For 10 crystals of space group R3m, the band gaps were calculated with HSE06@PBE in GPAW 26.7.0. The values are collected in the following table. The structures were taken from an earlier relaxation with rev-vdW-DF2. Unlike the other columns, the mean atomic mass is obtained from the formula rather than from the calculations.

| crystal | band gap (eV) | mean atomic mass (u) |
|---|---|---|
| In2SeS | 1.11 | 85.17 |
| Sb2Te2Se | 0.32 | 115.54 |
| GeSe | 0.58 | 75.80 |
| AgPO3 | 3.06 | 37.37 |
| Bi2Te2Se | 0.76 | 150.43 |
| BN | 5.36 | 12.41 |
| Ga2SeS | 1.90 | 62.62 |
| AlGaO3 | 3.64 | 28.94 |
| Al2SeS | 1.99 | 41.25 |
| SiSnP2 | 1.04 | 52.19 |

Among these crystals, BN has the largest band gap, at 5.36 eV, and Sb2Te2Se the smallest, at 0.32 eV. In general, a larger band gap goes with a lower mean atomic mass, although the trend is not strict. The comparison of In2SeS with GeSe departs from the trend: the band gap is 1.11 eV for In2SeS and 0.58 eV for GeSe, but the mean atomic mass is 85.17 u and 75.80 u, so In2SeS has the higher value.